### The elastic constant C12 and Fermi velocity of crystals that contain lead

Using GPAW 26.7.0 at the LDA level, we obtain the elastic constant C12 and Fermi velocity for 7 crystals that contain lead. The table below summarizes them. Unlike the other columns, the mean atomic mass requires no calculation, since the formula determines it.

<table>
<tr><th>crystal</th><th>C12 (GPa)</th><th>mean atomic mass (u)</th><th>mean Fermi velocity (×10⁵ m/s)</th></tr>
<tr><td>LiPbBi (half-Heusler)</td><td>34</td><td>141.04</td><td>5.246</td></tr>
<tr><td>YCdPb (half-Heusler)</td><td>52</td><td>136.17</td><td>5.280</td></tr>
<tr><td>Pd3Pb (Cu3Au type)</td><td>149</td><td>131.62</td><td>2.246</td></tr>
<tr><td>YGaPb (half-Heusler)</td><td>48</td><td>121.94</td><td>5.325</td></tr>
<tr><td>YZnPb (half-Heusler)</td><td>43</td><td>120.50</td><td>5.660</td></tr>
<tr><td>Zn2Pb (antifluorite)</td><td>55</td><td>112.65</td><td>10.955</td></tr>
<tr><td>Li2AgPb (F-43m)</td><td>49</td><td>82.24</td><td>10.576</td></tr>
</table>

Among these crystals, Pd3Pb has the highest elastic constant C12, 149 GPa, and LiPbBi the lowest, 34 GPa. The mean atomic mass does not follow the elastic constant C12 in any evident way here.